**Exercise: volumes per atom for a set of crystals that contain lithium**

For this exercise, the volumes per atom of 9 crystals that contain lithium were calculated with PBEsol, using VASP 6.6.1, and collected in the table below. We obtained the mean atomic mass from the formula of each crystal, not from the calculations.

| crystal | mean atomic mass (u) | volume per atom (Å³) |
|---|---|---|
| LiInPt (P-6m2) | 105.61 | 15.75 |
| LiCl (wurtzite) | 21.20 | 20.12 |
| LiTaO3 (R3c) | 47.18 | 10.51 |
| LiHF2 (R-3m) | 11.49 | 8.39 |
| LiTaSe2 (P-3m1) | 86.46 | 17.71 |
| LiAlAu (P6_3/mmc) | 76.96 | 14.45 |
| LiAuBr2 (R-3m) | 90.93 | 21.80 |
| Li3Au (Fm-3m) | 54.45 | 14.96 |
| LiH3O2 (Imm2) | 6.99 | 7.04 |

The table showed a tendency for the volume per atom to be larger in crystals whose mean atomic mass was higher. For LiAlAu compared with LiCl, the tendency was reversed. The mean atomic mass was 76.96 u against 21.20 u, while the volume per atom was 14.45 Å³ against 20.12 Å³, so LiAlAu had the higher mean atomic mass and still the smaller volume per atom.